### Crystals of space group I-42d: calculated density and mean nearest-neighbour distance

Calculations with SevenNet-0, run in SevenNet, gave the density and mean nearest-neighbour distance of 19 crystals of space group I-42d, which are listed in the table. The mean atomic mass was taken from the chemical formula and was not calculated.

```
crystal  mean atomic mass (u)  density (g/cm³)  mean nearest-neighbour distance (Å)
SiO2                     20.0             2.12                                1.625
MgGeP2                   39.7             2.92                                2.409
SnS2                     60.9             3.30                                2.431
ScCuS2                   43.2             3.35                                2.377
AlAgS2                   49.7             3.79                                2.357
LiAlTe2                  72.3             3.90                                2.683
MnCdS2                   57.9             4.01                                2.465
MgGeAs2                  61.7             4.01                                2.514
CuGeP2                   49.5             4.24                                2.312
MgGeN2                   31.2             4.30                                1.942
AlCuO2                   30.6             4.46                                1.879
Zn2SiO4                  31.8             4.47                                1.751
LiGaTe2                  83.0             4.47                                2.691
AgGaS2                   60.4             4.53                                2.380
AlCuTe2                  86.4             5.13                                2.614
ZnSnSb2                 106.9             5.44                                2.720
AgInTe2                 119.5             5.63                                2.831
SiSn3                    96.1             6.17                                2.832
InSn3                   117.7             6.79                                3.064
```

Across the table, the mean nearest-neighbour distance was generally larger for crystals whose mean atomic mass was higher. Comparing AlAgS2 with MgGeP2 went against the tendency: the mean atomic mass of AlAgS2 was higher (49.7 u against 39.7 u), yet its mean nearest-neighbour distance was smaller (2.357 Å against 2.409 Å).